In a series of VASP calculations with PBEsol, the product of resistivity and mean free path, density of states near the Fermi level and shear modulus were determined for 12 crystals that contain silicon, and the table summarizes the outcome.

| crystal | resistivity × mean free path (×10⁻¹⁶ Ω m²) | DOS within 0.2 eV of the Fermi level (states/eV per atom) | shear modulus (GPa) |
|---|---|---|---|
| NbMoSi4 (C2/m) | 17.9 | 0.28 | 156 |
| TaNiSi4 (R-3m) | 11.9 | 0.44 | 73 |
| LuCu2Si2 (I4/mmm) | 17.0 | 0.20 | 75 |
| TaNbSi4 (P4/mmm) | 12.9 | 0.28 | 138 |
| La2SiGe (Amm2) | 16.7 | 0.88 | 41 |
| NbWSi4 (Cmmm) | 17.3 | 0.26 | 167 |
| La2ZnSi (Amm2) | 29.7 | 0.84 | 14 |
| TiNiSi4 (P4/mmm) | 15.6 | 0.35 | 98 |
| W2Si3Ge (P4mm) | 44.9 | 0.12 | 185 |
| Hf2Si (I4/mcm) | 18.8 | 0.42 | 106 |
| W2Si3Ge (Amm2) | 45.1 | 0.12 | 187 |
| HfNbSi (Ima2) | 14.1 | 0.58 | 119 |

At the upper end of the shear modulus values stands W2Si3Ge (Amm2) with 187 GPa, and at the lower end stands La2ZnSi with 14 GPa. On the whole, the density of states near the Fermi level is lower where the shear modulus is higher, even if not every pair of crystals follows this pattern.

Not all crystals follow the trend, as HfNbSi and LuCu2Si2 show. The shear modulus is higher for HfNbSi (119 GPa versus 75 GPa), but the density of states near the Fermi level of HfNbSi, 0.58 states/eV per atom, is higher than that of LuCu2Si2, 0.20 states/eV per atom. Splitting the table into the 3 crystals that contain tungsten and the rest, we obtain mean shear modulus values of 180 GPa and 91 GPa, respectively.